Crystals of space group R-3m: formation energy, lattice parameter a and band gap

The values in the following table, the formation energy, lattice parameter a and band gap of 6 crystals of space group R-3m, were obtained from PBE+D3(BJ) calculations in ABINIT. Compared with measurement, PBE+D3(BJ) usually underestimates band gaps.

| crystal | formation energy (eV/atom) | a (Å) | band gap (eV) |
|---|---|---|---|
| P5Br2 | 0.0862 | 3.375 | 0.0 |
| P5I2 | 0.1396 | 3.498 | 0.0 |
| Sb4Te5Se | -0.1587 | 4.234 | 0.0 |
| Bi2Te3 | -0.2335 | 4.387 | 0.2 |
| Bi2TeSe2 | -0.3152 | 4.231 | 0.5 |
| Sb2Te2Se | -0.1918 | 4.192 | 0.0 |

The largest lattice parameter a belongs to Bi2Te3 (4.387 Å) and the smallest to P5Br2 (3.375 Å). Crystals with a higher formation energy tend to have a smaller lattice parameter a. Not every pair fits, however. Compared with P5Br2, P5I2 has the higher formation energy, 0.1396 eV/atom against 0.0862 eV/atom, and still its lattice parameter a of 3.498 Å is larger than the 3.375 Å of P5Br2. Averaged over the 3 crystals that contain selenium, the lattice parameter a comes to 4.219 Å. For the remaining crystals the mean is 3.753 Å.